Calculated band gap and electronic permittivity of crystals that contain thallium

For 10 crystals that contain thallium we compute the band gap and electronic permittivity with PBE in Quantum ESPRESSO. The table gives the values.

\begin{tabular}{lrr}
\hline
crystal & band gap (eV) & electronic relative permittivity \\
\hline
ScTlS2 (P6\_3/mmc) & 0.950 & 8.576 \\
TaTl3Se4 (I-43m) & 2.259 & 7.325 \\
MgTlH3 (cubic perovskite) & 0.932 & 7.005 \\
TlCl (CsCl type) & 2.193 & 5.018 \\
Tl3BrF2 (P-6m2) & 1.987 & 4.661 \\
TlCl (Cmcm) & 2.599 & 4.316 \\
CsTlIBr (P4/mmm) & 2.826 & 3.525 \\
TlBr (zinc blende) & 2.935 & 3.130 \\
Tl2SnF6 (P-3m1) & 4.397 & 2.813 \\
K3TlCl4 (Pm-3m) & 3.452 & 2.780 \\
\hline
\end{tabular}

The largest value of the band gap belongs to Tl2SnF6 (4.397 eV) and the smallest to MgTlH3 (0.932 eV). The table shows a tendency for the electronic permittivity to decrease as the band gap increases. A case that does not fit is the comparison of TaTl3Se4 (band gap 2.259 eV, electronic permittivity 7.325) with Tl3BrF2 (band gap 1.987 eV, electronic permittivity 4.661), where the larger band gap is accompanied by a higher electronic permittivity. Calculated with PBE, band gaps usually fall short of the measured values.